Calculated density, mean nearest-neighbour distance and formation energy of crystals that contain cobalt

Below are the density, mean nearest-neighbour distance and formation energy of 12 crystals that contain cobalt. All values come from calculations with MACE-MPA-0 in MACE.

| crystal | structure | density (g/cm³) | mean nearest-neighbour distance (Å) | formation energy (eV/atom) |
|---|---|---|---|---|
| CoNi2RuSi8 | P4mm | 5.064 | 2.344 | -0.3949 |
| MnCo4Ni3 | P-4m2 | 8.656 | 2.488 | -0.0001 |
| CoCuMo6 | Pm-3 | 9.709 | 2.511 | 0.0819 |
| Co3NiSi3Ge | Pm | 6.710 | 2.295 | -0.4555 |
| Co7Rh | Amm2 | 9.358 | 2.464 | 0.0203 |
| Al8CoNi4Rh | P2/m | 5.384 | 2.443 | -0.6596 |
| Al6Co2NiCuPt2 | Pmm2 | 8.464 | 2.508 | -0.6486 |
| V2FeCo5N2 | Fmmm | 7.682 | 2.007 | -0.1920 |
| CoRu3Si8 | Pm-3m | 5.556 | 2.369 | -0.3230 |
| CoAg | CsCl type | 9.419 | 2.673 | 0.5714 |
| Co2GeP | P-6m2 | 7.225 | 2.315 | -0.3087 |
| MnFe2Co2NiPdPt | R3m | 10.342 | 2.533 | 0.0349 |

Among these crystals, CoAg has the highest formation energy, at 0.5714 eV/atom, while Al8CoNi4Rh has the lowest, at -0.6596 eV/atom. Crystals with a higher formation energy mostly have a higher density as well. The tendency does not hold for CoRu3Si8 and Al6Co2NiCuPt2. Of the two, CoRu3Si8 has the higher formation energy (-0.3230 eV/atom against -0.6486 eV/atom), while its density is lower: 5.556 g/cm³ against 8.464 g/cm³. Although the formation energy of Al8CoNi4Rh (-0.6596 eV/atom) is close to that of Al6Co2NiCuPt2 (-0.6486 eV/atom), the densities are clearly apart, 5.384 g/cm³ and 8.464 g/cm³. On average, the formation energy is -0.3540 eV/atom for the 6 crystals that contain nickel and -0.0250 eV/atom for the rest.